## Minimum optical phonon frequency and mean nearest-neighbour distance for a set of crystals that contain zinc

The table below lists the minimum optical phonon frequency and mean nearest-neighbour distance of 9 crystals that contain zinc, as calculated with SevenNet-l3i5+D3(BJ) in SevenNet.

```
crystal	structure	min. optical phonon at Γ (cm⁻¹)	mean nearest-neighbour distance (Å)
MgZnH4O4	C2/m	134	1.20
Mg3Zn2O5	R-3m	98	2.12
ZnSn5O6	Pm	47	2.15
Mg3ZnF8	Pmmm	71	2.00
MgZn3Se4	Cm	44	2.47
Zn7HgSe2S6	Cm	25	2.36
MgZnGe2O6	Pmc2_1	52	1.93
TiZn2GeO6	R3	107	1.91
Zn3HgPbS5	R3m	-29	2.41
```

The minimum optical phonon frequency ranges from -29 cm⁻¹ for Zn3HgPbS5 to 134 cm⁻¹ for MgZnH4O4. Crystals with a larger mean nearest-neighbour distance mostly have a lower minimum optical phonon frequency. This does not hold for Mg3Zn2O5 and MgZnGe2O6. The mean nearest-neighbour distance of Mg3Zn2O5 is larger (2.12 Å against 1.93 Å), but its minimum optical phonon frequency is higher (98 cm⁻¹ against 52 cm⁻¹). A mean minimum optical phonon frequency of 88 cm⁻¹ is found for the 5 crystals that contain oxygen, compared with 28 cm⁻¹ for the rest. Frequencies given with a negative sign are imaginary. A structure for which such a frequency is found is not stable in this form.